**Table of band gaps for crystals of three elements**

For 9 crystals of three elements, the band gaps were calculated with MS2 in GPAW. The results follow. Prior to the calculations, each structure was relaxed using PBE. Mean atomic mass is determined by the formula and was not calculated.

| crystal | structure | mean atomic mass (u) | band gap (eV) |
|---|---|---|---|
| GaInAs2 | P3m1 | 83.60 | 0.00 |
| Zn2CuAg | P4/mmm | 75.54 | 0.00 |
| NiCuSe2 | P3m1 | 70.05 | 0.00 |
| PbSb2O6 | R-3m | 60.75 | 2.52 |
| Si5Ge6Sn | P3m1 | 57.91 | 0.16 |
| Al3SbP2 | Imm2 | 44.11 | 1.07 |
| Al2GaP3 | Cmc2_1 | 36.10 | 2.20 |
| GeSiC2 | P-4m2 | 31.18 | 1.69 |
| AlGaO3 | P6_3/mmc | 28.94 | 2.78 |

Averaged over the 3 crystals that contain aluminium, the band gap is 2.02 eV. The remaining crystals average 0.73 eV. Crystals with a larger band gap tend to have a lower mean atomic mass. An exception is PbSb2O6. With a larger band gap than Al3SbP2 (2.52 eV and 1.07 eV), it has the higher mean atomic mass (60.75 u and 44.11 u).